Ionisation energy, band gap and electron affinity across single layers, computed values

The values in the table are computed ones: the ionisation energy, band gap and electron affinity of 12 single layers, from revPBE runs in VASP. We did not relax the structures with the same method. They had been relaxed with PBE before these calculations.

| crystal | ionisation energy (eV) | band gap (eV) | electron affinity (eV) |
|---|---|---|---|
| GeSnSe4 | 5.7 | 0.310 | 5.41 |
| Zr2PtSnSe8 | 5.5 | 0.454 | 5.06 |
| GeTe | 4.1 | 0.838 | 3.27 |
| Ge8Te5Se3 | 4.2 | 0.964 | 3.25 |
| Zr2PtSnS8 | 6.3 | 1.002 | 5.31 |
| Ge2TeSe | 4.2 | 1.007 | 3.24 |
| GeSnS4 | 6.5 | 1.054 | 5.42 |
| Ge4TeSe3 | 4.3 | 1.075 | 3.25 |
| GeSe | 4.4 | 1.162 | 3.26 |
| Ga2TeSe | 5.2 | 1.487 | 3.73 |
| GaTe | 5.0 | 1.488 | 3.50 |
| GaSe | 5.5 | 1.870 | 3.63 |

GaSe has the largest band gap in the table, at 1.870 eV, and GeSnSe4 has the smallest band gap, at 0.310 eV. Taken side by side, the electron affinity and the band gap of these crystals scatter without a clear pattern. Of the crystals in the table, 3 contain gallium. Their mean band gap is 1.615 eV, while the others have a mean of 0.874 eV. GeSnSe4 and GeSnS4 have almost the same electron affinity, 5.41 eV and 5.42 eV, but their band gap differs clearly, 0.310 eV against 1.054 eV.